## Band gap, ionisation energy and electron affinity of films that contain indium

For 11 films that contain indium I computed the band gap, ionisation energy and electron affinity using PBEsol as implemented in Quantum ESPRESSO 7.5. The values are collected below. The geometries come from an earlier relaxation with PBE.

\begin{tabular}{lrrrrr}
\hline
crystal & crystal structure & film & band gap (eV) & ionisation energy (eV) & electron affinity (eV) \\
\hline
InCuSe2(110) & I-42d & 6.2 Å & 0.789 & 5.22 & 4.4 \\
Al3InO6(100) & – & 12 Å, In at the surface & 3.005 & 6.61 & 3.6 \\
In2O3(0001) & R-3c & 7.4 Å & 1.460 & 6.65 & 5.2 \\
AlIn2As3(100) & I-4m2 & 8.5 Å & 0.944 & 5.02 & 4.1 \\
InP(10-10) & wurtzite & 14.5 Å & 0.784 & 5.17 & 4.4 \\
In3SbP2(100) & Imm2 & 8.7 Å & 1.001 & 5.00 & 4.0 \\
GaInN2(010) & Pmc2\_1 & 5.9 Å & 0.872 & 5.24 & 4.4 \\
AlGaInP3(010) & Imm2 & 8.0 Å & 1.202 & 5.38 & 4.2 \\
GaInAsP(11-20) & P3m1 & 4.1 Å & 1.850 & 5.58 & 3.7 \\
GaInP2(11-20) & P3m1 & 8.1 Å & 1.613 & 5.45 & 3.8 \\
Al2Ga2InAs5(11-20) & R3m & 8.2 Å & 1.079 & 5.13 & 4.1 \\
\hline
\end{tabular}

In2O3(0001) has the highest ionisation energy in the table, 6.65 eV, and In3SbP2(100) the lowest, 5.00 eV. On the whole, the band gap is larger where the ionisation energy is higher.

Compare InCuSe2(110) with In3SbP2(100): the first has the higher ionisation energy (5.22 eV against 5.00 eV) and still the smaller band gap (0.789 eV against 1.001 eV). I see the same kind of exception for GaInN2(010) and Al2Ga2InAs5(11-20). With 5.24 eV, GaInN2(010) has a higher ionisation energy than Al2Ga2InAs5(11-20) with 5.13 eV, but its band gap of 0.872 eV is smaller than the 1.079 eV of Al2Ga2InAs5(11-20). Al3InO6(100) and In2O3(0001) have nearly the same ionisation energy (6.61 eV and 6.65 eV), but clearly different values of band gap: 3.005 eV and 1.460 eV.